### Crystals that contain manganese compared by formation energy and maximum atomic spin moment

For 9 crystals that contain manganese, the table gives formation energy and maximum atomic spin moment as calculated with PBE in SIESTA.

| crystal | formation energy (eV/atom) | max. spin moment of an atom (μB) |
|---|---|---|
| TiMnO3 (R3c) | -2.57 | 4.42 |
| MgMnSO (Cm) | -1.37 | 4.55 |
| Na2MnZnSb2 (P-4m2) | -0.27 | 4.10 |
| ScMnIn2Ni4 (R-3m) | -0.24 | 3.61 |
| MnFe2Pd7Pt2 (Pmm2) | -0.20 | 3.86 |
| Mn2Co4HgGe (R-3m) | -0.05 | 2.94 |
| MnCoNiPt (P4mm) | -0.03 | 2.95 |
| MnFeCo3Ni3 (P-4m2) | -0.02 | 3.00 |
| LiMnFeNi (Pmmm) | 0.16 | 3.42 |

Of the crystals in the table, LiMnFeNi has the highest formation energy, 0.16 eV/atom, and TiMnO3 the lowest formation energy, -2.57 eV/atom. In most cases, the formation energy is lower where the maximum atomic spin moment is larger. LiMnFeNi runs against this: its maximum atomic spin moment is larger than that of Mn2Co4HgGe (3.42 μB against 2.94 μB), yet its formation energy, 0.16 eV/atom, is higher than the -0.05 eV/atom of Mn2Co4HgGe.